Crystals of space group P-43m: minimum direct gap, mean nearest-neighbour distance and density

All values in the table below are results of calculations with rev-vdW-DF2 in CP2K 2026.2. They give the minimum direct gap, mean nearest-neighbour distance and density of 8 crystals of space group P-43m.

```
crystal	minimum direct gap (eV)	mean nearest-neighbour distance (Å)	density (g/cm³)
Zn3CdTe4	0.83	2.710	5.447
InB3N4	3.43	1.720	5.142
AlB3N4	3.68	1.645	3.396
Mg3CdSe4	1.70	2.617	3.736
Mg3PbSe4	1.72	2.677	4.047
Mg4Se3S	2.35	2.542	2.894
Zn3CdS4	1.55	2.386	4.234
Mg3HgSe4	1.16	2.619	4.361
```

A larger mean nearest-neighbour distance goes, as a rule, with a smaller minimum direct gap. The tendency does not hold for Mg3PbSe4 and Zn3CdS4. With a mean nearest-neighbour distance of 2.677 Å, Mg3PbSe4 exceeds Zn3CdS4 (2.386 Å), but the minimum direct gap of Mg3PbSe4, 1.72 eV, is larger than that of Zn3CdS4, 1.55 eV. With respect to the mean nearest-neighbour distance, the extremes are Zn3CdTe4 at 2.710 Å and AlB3N4 at 1.645 Å.